# Crystals that contain tellurium: calculated bulk moduli

For this part of the work we calculated the bulk moduli of 6 crystals that contain tellurium, using r2SCAN as implemented in the unnamed plane-wave code, and the results are collected in the table below. The mean atomic mass depends only on the formula, so it is not an outcome of the calculations.

| crystal | bulk modulus (GPa) | mean atomic mass (u) |
|---|---|---|
| YTe (rock salt) | 65.9 | 108.3 |
| ZrTeSe (P4/nmm) | 58.8 | 99.3 |
| In3SbTe2 (Immm) | 49.8 | 120.2 |
| TeO2 (P4_12_12) | 40.1 | 53.2 |
| TeO2 (P2_12_12_1) | 27.5 | 53.2 |
| TeO2 (Pbca) | 25.1 | 53.2 |

The bulk modulus ranges from 25.1 GPa for TeO2 (Pbca) up to 65.9 GPa for YTe. On the whole, crystals with a higher bulk modulus also tend to have a higher mean atomic mass, although the trend is not without exceptions. This tendency does not hold everywhere. YTe has a higher bulk modulus than In3SbTe2 (65.9 GPa against 49.8 GPa), yet its mean atomic mass of 108.3 u is lower than the 120.2 u of In3SbTe2.